A table of mean nearest-neighbour distance and density for crystals of two elements

We calculated the mean nearest-neighbour distance and density for 17 crystals of two elements, using PET-OMAD-S in UPET, and collected the results in the table that follows. We didn't calculate the mean atomic mass. You can read it off the chemical formula.

| crystal | structure | mean nearest-neighbour distance (Å) | mean atomic mass (u) | density (g/cm³) |
|---|---|---|---|---|
| LiC | Immm | 1.7186 | 9.5 | 1.382 |
| Si2C | Imma | 1.8154 | 22.7 | 3.085 |
| NbO2 | P4_2/mnm | 2.0073 | 41.6 | 5.925 |
| CuF | rock salt | 2.2321 | 41.3 | 6.163 |
| CaF2 | P-62m | 2.3281 | 26.0 | 3.602 |
| NiCu4 | C2/m | 2.4869 | 62.6 | 9.384 |
| Na3N | P6_3/mmc | 2.4971 | 20.7 | 2.134 |
| CuPd3 | Cmmm | 2.6878 | 95.7 | 11.477 |
| Ag3Sb | P6_3/mmc | 2.7540 | 111.3 | 9.123 |
| AlAg | WC type | 2.7815 | 67.4 | 6.961 |
| TaAl | P3m1 | 2.8289 | 104.0 | 10.184 |
| CdAu | CsCl type | 2.8725 | 154.7 | 14.078 |
| AsTe | rock salt | 2.9218 | 101.3 | 6.741 |
| La4Sb3 | I-43d | 3.2287 | 131.6 | 6.919 |
| CaBi2 | Cmcm | 3.2514 | 152.7 | 8.515 |
| Sr3Ag | Cu3Au type | 3.7757 | 92.7 | 4.044 |
| Rb3Bi | Fm-3m | 3.8604 | 116.3 | 4.362 |

Of all the crystals here, the mean nearest-neighbour distance is largest for Rb3Bi (3.8604 Å) and smallest for LiC (1.7186 Å). There is a tendency here: where the mean atomic mass is higher, the mean nearest-neighbour distance is usually larger too. An exception is NbO2: its mean atomic mass is higher than that of Na3N (41.6 u against 20.7 u), yet its mean nearest-neighbour distance is smaller (2.0073 Å against 2.4971 Å).